# Computed band gaps for crystals that contain selenium

This table lists the band gaps of 7 crystals that contain selenium, calculated with r2SCAN+D3(BJ) in GPAW. Before these calculations, all structures had been relaxed with PBE+D3(BJ). No calculation is needed for the mean atomic mass, since the formula fixes it.

```
crystal	structure	band gap (eV)	mean atomic mass (u)
Mg3H4Se5	P-3m1	3.08	39.32
Ga7InSe4S4	Cm	1.53	65.44
GaIn3Se4	P3m1	0.73	91.26
ZnSnSe2	R3m	0.66	85.51
In8Te3Se3S2	Pm	0.63	100.15
HgSnSe2	Cm	0.30	119.31
As2Te2Se	C2/m	0.00	96.80
```

The band gap and the mean atomic mass mostly move in opposite directions, so a larger band gap usually means a lower mean atomic mass. GaIn3Se4 doesn't follow this tendency: its band gap is larger than that of ZnSnSe2 (0.73 eV against 0.66 eV), yet its mean atomic mass is higher (91.26 u against 85.51 u). Mg3H4Se5 comes out on top for band gap with 3.08 eV, while As2Te2Se sits at the bottom with 0.00 eV.